# Calculated values of Debye temperature and Young's modulus across crystals that contain phosphorus

We report the Debye temperature and Young's modulus of 11 crystals that contain phosphorus. Every value results from a calculation with GFN1-xTB in tblite.

<table>
<tr><th>crystal</th><th>structure</th><th>elastic Debye temperature (K)</th><th>Young's modulus (GPa)</th></tr>
<tr><td>Al2In2AsP3</td><td>Cmm2</td><td>281.9</td><td>62.4</td></tr>
<tr><td>Al2AsP</td><td>P-3m1</td><td>333.3</td><td>69.4</td></tr>
<tr><td>AlIn2P3</td><td>I-4m2</td><td>305.1</td><td>72.8</td></tr>
<tr><td>Al8As7P</td><td>Pmm2</td><td>333.2</td><td>75.6</td></tr>
<tr><td>Al7As6P</td><td>R3</td><td>337.5</td><td>76.8</td></tr>
<tr><td>Ga4SbAsP2</td><td>Cm</td><td>300.7</td><td>80.2</td></tr>
<tr><td>AlGa4InAs3P3</td><td>P1</td><td>311.4</td><td>81.5</td></tr>
<tr><td>Al3As2P</td><td>Cc</td><td>367.6</td><td>82.7</td></tr>
<tr><td>Al5As3P2</td><td>R3m</td><td>374.6</td><td>83.0</td></tr>
<tr><td>Al2AsP</td><td>Cm</td><td>391.1</td><td>85.6</td></tr>
<tr><td>AlGaAsP</td><td>I2_12_12_1</td><td>353.2</td><td>86.8</td></tr>
</table>

Of all entries, AlGaAsP shows the highest Young's modulus, at 86.8 GPa, while Al2In2AsP3 shows the lowest Young's modulus, at 62.4 GPa. A higher Debye temperature mostly goes with a higher Young's modulus in this set.

Compared with Ga4SbAsP2, Al2AsP (P-3m1) has a higher Debye temperature (333.3 K against 300.7 K), yet a lower Young's modulus (69.4 GPa against 80.2 GPa), contrary to the trend. The 3 crystals that contain indium have a mean Young's modulus of 72.2 GPa, and the remaining ones a mean Young's modulus of 80.0 GPa.